**Crystals that contain aluminium compared by mean nearest-neighbour distance and formation energy**

Here we collect 8 crystals that contain aluminium and list their mean nearest-neighbour distance and formation energy. All values were calculated with PBE, using VASP 6.6.1.

| crystal | mean nearest-neighbour distance (Å) | formation energy (eV/atom) |
|---|---|---|
| AlGa2P3O12 (C2) | 1.5877 | -2.303 |
| AlGa3O6 (Cm) | 1.8779 | -2.132 |
| AlGa5P2N4 (Cm) | 2.0319 | -0.370 |
| Al2GaBP4 (Pm) | 2.1891 | -0.361 |
| Zr3AlN (Cmcm) | 2.3990 | -1.004 |
| AlInP2 (Cm) | 2.4263 | -0.424 |
| Al3NiAg2 (P4/mmm) | 2.6621 | -0.229 |
| TaAl10W (P312) | 2.7726 | -0.172 |

- On the whole, mean nearest-neighbour distance and formation energy move in the same direction here. Crystals with a larger mean nearest-neighbour distance mostly show a higher formation energy.
- The tendency does not hold everywhere. Take Zr3AlN and AlGa5P2N4: Zr3AlN has the larger mean nearest-neighbour distance, 2.3990 Å against 2.0319 Å, but its formation energy of -1.004 eV/atom is lower than the -0.370 eV/atom of AlGa5P2N4.
- Look also at AlInP2 and Al2GaBP4. The mean nearest-neighbour distance is larger for AlInP2, with 2.4263 Å against 2.1891 Å for Al2GaBP4. The formation energy of AlInP2, however, is lower: -0.424 eV/atom for AlInP2 against -0.361 eV/atom for Al2GaBP4.
- The mean nearest-neighbour distance runs from 1.5877 Å for AlGa2P3O12 up to 2.7726 Å for TaAl10W.